Using GPAW and r2SCAN+D3(BJ), the mean nearest-neighbour distance, band gap and density were calculated for 9 crystals of two elements. The results are tabulated below.

| crystal | structure | mean nearest-neighbour distance (Å) | band gap (eV) | density (g/cm³) |
|---|---|---|---|---|
| Be2C | antifluorite | 1.87 | 1.52 | 2.47 |
| GaS | R-3m | 2.34 | 1.98 | 3.90 |
| HfCl4 | P2/c | 2.38 | 4.32 | 3.95 |
| SnS2 | Fd-3m | 2.57 | 1.50 | 4.38 |
| SnP | R-3m | 2.53 | 0.00 | 4.65 |
| TiSe2 | Pa-3 | 2.58 | 0.00 | 5.53 |
| BaO | P4/nmm | 2.60 | 3.92 | 6.24 |
| PdSe2 | Fd-3m | 2.50 | 0.20 | 6.45 |
| TlAg | CsCl type | 3.06 | 0.00 | 11.73 |

The highest density in the table belongs to TlAg (11.73 g/cm³), and the lowest to Be2C (2.47 g/cm³). In general, the density rises with the mean nearest-neighbour distance, though not in every case. A case that does not fit is the comparison of SnS2 (mean nearest-neighbour distance 2.57 Å, density 4.38 g/cm³) with PdSe2 (mean nearest-neighbour distance 2.50 Å, density 6.45 g/cm³), where the larger mean nearest-neighbour distance is accompanied by a lower density.